Calculated band gaps for crystals that contain boron

I ran revTPSS calculations in VASP for 8 crystals that contain boron. The table gives their band gaps. I took structures that had already been relaxed with PBEsol. Unlike the other columns, the mean atomic mass is fixed by the formula.

| crystal | mean atomic mass (u) | band gap (eV) |
|---|---|---|
| Ag4BN2Cl (P4/mmm) | 63.22 | 0.2 |
| MoB4 (Immm) | 27.84 | 0.0 |
| Hf2TaNbB8 (Pmmm) | 59.78 | 0.0 |
| AlB3N4 (P-43m) | 14.43 | 3.5 |
| AlBP2 (R3m) | 24.93 | 0.4 |
| YScBN3 (I4mm) | 31.12 | 0.0 |
| AlB2Sb2P (P3m1) | 53.85 | 0.0 |
| ScBN2 (P3m1) | 20.95 | 2.0 |

- Crystals with a larger band gap mostly have a lower mean atomic mass. It is a tendency, not a strict rule.
- Ag4BN2Cl and MoB4 go against this. Ag4BN2Cl has the larger band gap, 0.2 eV against 0.0 eV. Yet its mean atomic mass is higher, 63.22 u against 27.84 u.
- The mean band gap is 1.4 eV for the 4 crystals that contain nitrogen. It is 0.1 eV for all others.